The values in the table are not measured but calculated: density and mean nearest-neighbour distance for 9 crystals of space group P4/nmm that contain oxygen, obtained with PET-OMat-S+D3(BJ) in UPET 0.3.1. No calculation is needed for the mean atomic mass, which is determined by the formula alone.

| crystal | mean atomic mass (u) | density (g/cm³) | mean nearest-neighbour distance (Å) |
|---|---|---|---|
| MgSnO2 | 43.75 | 5.0 | 2.06 |
| CdSnO2 | 65.78 | 6.8 | 2.24 |
| YClO | 46.79 | 4.7 | 2.49 |
| LaBiS2O | 85.60 | 6.3 | 2.52 |
| LaZnSbO | 85.51 | 6.9 | 2.56 |
| BiClO | 86.81 | 7.7 | 2.57 |
| Bi2Se2O | 118.38 | 8.3 | 2.59 |
| BiBrO | 101.63 | 8.2 | 2.62 |
| BiIO | 117.29 | 8.1 | 2.69 |

On the whole, a higher density goes with a higher mean atomic mass in this table. Not every pair follows this. Although MgSnO2 has a higher density than YClO (5.0 g/cm³ against 4.7 g/cm³), its mean atomic mass is lower (43.75 u against 46.79 u).

The lower density of YClO comes from its volume per atom of 16.57 Å³, against 14.45 Å³ for MgSnO2. This holds even though its atoms are heavier on average. In the series BiClO 7.7 g/cm³, BiBrO 8.2 g/cm³, BiIO 8.1 g/cm³, only one element changes, but the density neither rises nor falls all the way. In this set, no crystal has a density above that of Bi2Se2O (8.3 g/cm³), and none has one below that of YClO (4.7 g/cm³). The 5 crystals that contain bismuth have a mean density of 7.7 g/cm³. The others have a mean of 5.8 g/cm³.